## Summary of band gaps for crystals that contain barium

For 14 crystals that contain barium, the band gaps were calculated with PBEsol, using Quantum ESPRESSO. The results are given in the table below. Before these calculations, the structures were relaxed with PBE. The mean atomic mass in the table is not a result of the calculations. It follows directly from the formula.

| crystal | structure | band gap (eV) | mean atomic mass (u) |
|---|---|---|---|
| Ba3Cd2Sb4 | C2/m | 0.00 | 124.87 |
| BaCaV2O6 | P-6m2 | 0.00 | 37.53 |
| BaC2 | I4/mmm | 1.54 | 53.78 |
| Ba2ScNbO6 | Amm2 | 1.68 | 50.85 |
| Ba2YNbO6 | Fm-3m | 2.95 | 55.25 |
| Ba2ZrTiO6 | Fm-3m | 2.27 | 50.97 |
| BaCuF3 | cubic perovskite | 0.00 | 51.57 |
| BaRh2B2 | I4/mmm | 0.00 | 72.95 |
| BaSrZr2O6 | P4/mmm | 3.16 | 50.34 |
| Ba2LaTaO6 | R-3 | 3.61 | 69.05 |
| Ba2LaNbO6 | Fm-3m | 3.03 | 60.25 |
| Ba2VNiO6 | P4/mmm | 0.00 | 48.03 |
| BaMgAs | I4/mmm | 0.00 | 78.85 |
| BaSrTi2O6 | Fm-3m | 1.74 | 41.67 |

No consistent pattern links the mean atomic mass to the band gap here. Although Ba2ZrTiO6 and BaCuF3 share almost the same mean atomic mass (50.97 u against 51.57 u), the band gap of Ba2ZrTiO6 is 2.27 eV and that of BaCuF3 is 0.00 eV. Splitting the table by whether the crystals contain oxygen gives 9 crystals with a mean band gap of 2.05 eV, and a mean of 0.31 eV for the rest.